The table lists volume per atom and bulk modulus for 13 crystals that contain iron, all calculated with PET-OMat-S in UPET 0.3.1.

```
crystal,volume per atom (Å³),bulk modulus (GPa)
FeNiPt2 (Pmmm),13.16,192
GaFe2N3 (Imm2),10.36,180
MnFeCo2Ni2Pt2 (P4/mmm),12.49,178
ZnFe3C (Pm-3m),10.64,172
Fe3Co2Ni (Cmmm),11.45,171
FeNiCu5Pt (Amm2),12.31,159
Fe5Pd4Pt (P4/mmm),13.83,149
FeNi3Si8 (Cmmm),13.08,147
FeCo3Ni2 (P3m1),10.85,145
Fe2SnPbO6 (R3),12.56,129
Fe2Ni5Pt (P4/mmm),11.72,124
MnFeNi (Fmm2),11.31,102
LaFeBiO (P4/nmm),21.22,78
```

The largest volume per atom in the table is that of LaFeBiO (21.22 Å³), the smallest that of GaFe2N3 (10.36 Å³). Between the volume per atom and the bulk modulus there is no clear connection in this set. Similar volume per atom, different bulk modulus: Fe3Co2Ni has 11.45 Å³ and 171 GPa, MnFeNi has 11.31 Å³ and 102 GPa.